Crystals of space group I4/mmm and their calculated density, formation energy and volume per atom

Below are the density, formation energy and volume per atom of 11 crystals of space group I4/mmm. They were calculated with PET-MAD-S 1.6. The program was UPET. The mean atomic mass is not a result of the calculations. It follows from the formula of each crystal.

```
crystal     mean atomic mass (u)  density (g/cm³)  formation energy (eV/atom)  volume per atom (Å³)
Al4Cu                       34.3            3.856                      -0.079                 14.77
Nb2S5                       49.4            2.393                      -0.595                 34.31
Al3Ru2                      56.6            6.928                      -0.760                 13.57
CaPd2As2                    80.6            7.064                      -0.794                 18.94
HfTa2NbC4                   85.2           12.419                      -0.830                 11.39
Zn2SnTe3                   105.4            6.619                      -0.224                 26.44
InPd3                      108.5           11.262                      -0.510                 16.00
ZnHg3Se2S2                 111.2            8.580                      -0.216                 21.51
CuAu2Sb2                   140.2           10.599                       0.363                 21.97
AgAu2Sb2                   149.1           10.764                       0.244                 23.00
AgAu3                      174.7           16.371                      -0.026                 17.72
```

As a rule, a higher mean atomic mass goes with a higher density in this table. ZnHg3Se2S2 and HfTa2NbC4 go against this tendency. The mean atomic mass of ZnHg3Se2S2 is higher, at 111.2 u against 85.2 u. Yet its density is lower, at 8.580 g/cm³ against 12.419 g/cm³.

Why is ZnHg3Se2S2 the less dense crystal? Its atoms are heavier than those of HfTa2NbC4. But they also occupy more space, with 21.51 Å³ per atom against 11.39 Å³. Density equals mean atomic mass over volume per atom. The larger volume outweighs the larger mass. Another counterexample involves Zn2SnTe3 and CaPd2As2. Of the two, Zn2SnTe3 has the higher mean atomic mass: 105.4 u, while CaPd2As2 has 80.6 u. Still, Zn2SnTe3 has a density of 6.619 g/cm³, which is lower than the 7.064 g/cm³ of CaPd2As2. The lower density of Zn2SnTe3 comes from the room its atoms take up. Its volume per atom is 26.44 Å³, against 18.94 Å³ for CaPd2As2. This holds although Zn2SnTe3 has the heavier atoms. Density is the ratio of mean atomic mass to volume per atom. The density ranges from 2.393 g/cm³ for Nb2S5 to 16.371 g/cm³ for AgAu3. The 3 crystals that contain gold have a mean density of 12.578 g/cm³. The remaining crystals have a mean of 7.390 g/cm³.